**Mean nearest-neighbour distance, transverse speed of sound and Young's modulus in crystals of space group Cmmm**

For 8 crystals of space group Cmmm I computed the mean nearest-neighbour distance, transverse speed of sound and Young's modulus using PBEsol as implemented in Quantum ESPRESSO. The values are collected below.

```
crystal     mean nearest-neighbour distance (Å)  transverse speed of sound (km/s)  Young's modulus (GPa)
Si2GeSnO8                                  1.82                              5.08                  363.0
VAl                                        2.63                              4.22                  212.2
ScHfCo4Si4                                 2.34                              3.86                  273.2
TaAl6W                                     2.69                              3.70                  241.7
HfSnO4                                     2.07                              3.44                  249.8
TiNbMo2                                    2.69                              2.79                  183.2
TaNbMo2                                    2.74                              2.62                  218.5
TaMo                                       2.73                              2.47                  230.7
```

The mean nearest-neighbour distance ranges from 1.82 Å for Si2GeSnO8 to 2.74 Å for TaNbMo2. Where the mean nearest-neighbour distance is larger, the transverse speed of sound tends to be lower, with some exceptions. VAl does not fit this: its mean nearest-neighbour distance is larger than that of HfSnO4 (2.63 Å against 2.07 Å), yet its transverse speed of sound is higher (4.22 km/s against 3.44 km/s).